## Calculated elastic constant C44, longitudinal speed of sound and Debye temperature of crystals that contain arsenic

Table below has 8 crystals that contain arsenic. Columns: elastic constant C44, longitudinal speed of sound and Debye temperature. All values calculated with MACE-MPA-0 in MACE.

| crystal | C44 (GPa) | longitudinal speed of sound (km/s) | elastic Debye temperature (K) |
|---|---|---|---|
| ScAsO4 (I4_1/a) | 37 | 7.00 | 528 |
| NbAs (I4_1md) | 94 | 6.18 | 443 |
| BaMg2As2 (P-3m1) | 37 | 4.79 | 305 |
| MgSiAs2 (P3m1) | 13 | 4.26 | 219 |
| In5As4P (I-4m2) | 32 | 4.06 | 224 |
| ZnRuAs2 (R3m) | 9 | 3.50 | 133 |
| GaBiSbAs (R3m) | 23 | 2.72 | 150 |
| Cd6Sb3As (R-3m) | 7 | 2.61 | 102 |

Largest value of Debye temperature is for ScAsO4 (528 K). Smallest is for Cd6Sb3As (102 K). Crystals with a higher longitudinal speed of sound mostly have a higher Debye temperature too. Not without exceptions. One case that does not fit: MgSiAs2 against In5As4P. The longitudinal speed of sound of MgSiAs2 is higher (4.26 km/s against 4.06 km/s). Its Debye temperature is lower (219 K against 224 K).